Below you will find distance to the site's neighbours and change in volume per atom of 13 point defects in crystals that contain tin. The numbers come from rev-vdW-DF2 calculations run in CP2K.

| crystal | crystal structure | defect | mean distance to neighbours (Å) | change in volume (%) |
|---|---|---|---|---|
| Si2Ge3Sn | Pmn2_1 | B-doped, cell of 24 atoms | 2.1618 | −3.81 |
| GeSnPbC | R3m | 25% Ga | 2.6610 | −0.29 |
| Sn2Pb3Se4S | Cm | 11.1% In | 3.0081 | −1.26 |
| Ge3SnSe3S | Pm | 8.33% Sb | 2.7904 | 0.22 |
| Sn4PbTe4S | I4/mmm | 25% Sb | 3.1852 | 0.28 |
| Ba2ZrSnO6 | P4/mmm | Sb-doped, cell of 40 atoms | 2.1122 | 1.17 |
| HfSnTe2S2 | Imma | As-doped, cell of 24 atoms | 2.7148 | −2.05 |
| HfSn3O8 | C222 | Sb-doped, cell of 48 atoms | 2.1212 | 0.95 |
| SnPbTeSe | R3m | 14.3% Cl | 3.2351 | 1.58 |
| HfSnSe4 | P-3m1 | Ga-doped, cell of 24 atoms | 2.6833 | −1.92 |
| GeSn4Se5S5 | P3m1 | 20% Cl | 2.8942 | 1.35 |
| Ni2AgSn | R-3m | 25% Cu, +1.6% biaxial strain in the (111) plane | 2.5717 | −1.00 |
| TiSnS4 | P2/m | Ta-doped, cell of 24 atoms | 2.4722 | 1.68 |

Knowing the change in volume per atom of a crystal here tells you little about its distance to the site's neighbours.